## A survey of crystals of space group Cmmm by calculated density and volume per atom

For 11 crystals of space group Cmmm, the density and volume per atom listed here were calculated with MACE-MPA-0, using MACE 0.3.16.

```
crystal     density (g/cm³)  volume per atom (Å³)
Si3PbO8               6.083                   9.5
Ta4CN3               14.593                  11.1
CoNiF4                4.511                  11.9
CrPbO4                7.328                  12.2
Fe3Pd                 8.703                  13.1
La3Sc2TiO9            5.905                  13.1
CeNi4Sn               8.782                  15.6
TiTa                 10.839                  17.5
MgSc2V2Cd             4.636                  19.6
Zr2Ag                 7.711                  20.8
CsKFe4As4             5.495                  21.0
```

- Judging from this table, the density says little about the volume per atom.
- Dividing the mean atomic mass by the volume per atom gives the density. If the mass is in u and the volume in Å³, the ratio must be multiplied by 1.6605 to obtain g/cm³.
- Among the 3 crystals that contain oxygen, the mean volume per atom is 11.6 Å³, compared with 16.3 Å³ for the remaining ones.
- Of the crystals listed, CsKFe4As4 has the largest volume per atom, 21.0 Å³, and Si3PbO8 the smallest, 9.5 Å³.